The density and band gap of 7 crystals that contain calcium were calculated with BLYP, using SIESTA, and are collected in the table.

| crystal | structure | density (g/cm³) | band gap (eV) |
|---|---|---|---|
| CaF2 | fluorite | 3.0 | 7.0 |
| CaHfO3 | cubic perovskite | 6.2 | 3.6 |
| BaCaHf2O6 | P4/mmm | 7.1 | 3.5 |
| CaTiO3 | cubic perovskite | 3.7 | 1.8 |
| BaCaTi2O6 | P4/mmm | 4.8 | 1.7 |
| CaMgCdS3 | P-62m | 3.1 | 1.5 |
| Ca2TaBiO6 | P4/mmm | 5.9 | 0.0 |

In this set, density and band gap do not appear to be related in any clear way.